Density and mean nearest-neighbour distance for a set of crystals that contain ruthenium

Listed below are 12 crystals that contain ruthenium together with their density and mean nearest-neighbour distance, as calculated in SevenNet 0.13.0 at the SevenNet-l3i5 level. The column of mean atomic masses needs no calculation, since it comes straight from the formula. Some of these crystals exist only on paper, and calculations of this kind do not show whether all of them can be made.

| crystal | density (g/cm³) | mean nearest-neighbour distance (Å) | mean atomic mass (u) |
|---|---|---|---|
| Ti3Ru4 (I4/mmm) | 8.8 | 2.576 | 78.27 |
| Ba2RuO4 (I4/mmm) | 6.6 | 2.241 | 62.82 |
| SrCaRu2O6 (P4/mmm) | 5.7 | 2.133 | 42.58 |
| HfRu2MoO8 (P2/m) | 7.2 | 2.013 | 50.38 |
| Ba2Sr2RuMoO8 (Amm2) | 6.0 | 2.201 | 55.35 |
| HfRuSi (half-Heusler) | 9.3 | 2.610 | 102.55 |
| Al4CoRu (R-3m) | 4.7 | 2.444 | 44.66 |
| BaRu2PbO6 (I-42m) | 8.2 | 2.155 | 64.27 |
| LaFe2RuO6 (R3) | 6.1 | 2.036 | 44.77 |
| RhRu11 (Pmm2) | 12.1 | 2.659 | 101.22 |
| TaRuCN (P6_3mc) | 10.7 | 2.049 | 77.01 |
| TiAlRu2 (P4/mmm) | 8.1 | 2.639 | 69.25 |

For the density, the extremes are RhRu11 (12.1 g/cm³) and Al4CoRu (4.7 g/cm³), the former being the highest and the latter the lowest. As a general trend, a crystal with a higher mean atomic mass tends to have a higher density too.

The trend does not hold for Ti3Ru4 and TaRuCN. Although the mean atomic mass of Ti3Ru4 is higher (78.27 u against 77.01 u), its density of 8.8 g/cm³ is lower than the 10.7 g/cm³ of TaRuCN. Ti3Ru4 has heavier atoms than TaRuCN and is nonetheless the less dense of the two. This is explained fully by the volume per atom, 14.711 Å³ for Ti3Ru4 compared with 11.975 Å³ for TaRuCN, since density is mean atomic mass divided by that volume. The mean density is 6.6 g/cm³ among the 6 crystals that contain oxygen and 8.9 g/cm³ among those that do not.